Computed minimum direct gaps for crystals of space group P-3m1 that contain oxygen

We calculated the minimum direct gaps of 16 crystals of space group P-3m1 that contain oxygen with HSE06@PBE in GPAW 26.7.0, and the results are listed below. The atomic positions and cell shapes were relaxed in advance, using r2SCAN. We did not calculate the mean atomic mass. It is simply worked out from the chemical formula.

| crystal | minimum direct gap (eV) | mean atomic mass (u) |
|---|---|---|
| K3NaS2O8 | 7.6 | 23.74 |
| Ca2SiO4 | 6.0 | 24.61 |
| Mg2GeO4 | 5.4 | 26.46 |
| K3NaSe2O8 | 6.0 | 30.44 |
| K2BaMgP2O8 | 7.5 | 30.70 |
| KAlMo2O8 | 5.7 | 32.16 |
| K3NaTe2O8 | 4.5 | 37.39 |
| As2O3 | 2.5 | 39.57 |
| LaAl2BiO6 | 3.9 | 49.78 |
| W2MoO9 | 2.2 | 50.64 |
| MgHfIn2O6 | 3.0 | 52.84 |
| Sb2O3 | 1.5 | 58.30 |
| Ba4Nb2O9 | 4.9 | 58.61 |
| ZrHf2O6 | 5.6 | 60.47 |
| Nb2Pb4O9 | 3.8 | 77.24 |
| Bi2O3 | 2.5 | 93.19 |

The minimum direct gap ranges from 1.5 eV for Sb2O3 up to 7.6 eV for K3NaS2O8. The minimum direct gap and the mean atomic mass mostly pull in opposite directions here: a larger minimum direct gap usually comes with a lower mean atomic mass. ZrHf2O6 goes against this: its minimum direct gap is larger than that of As2O3 (5.6 eV against 2.5 eV), yet its mean atomic mass is higher (60.47 u against 39.57 u).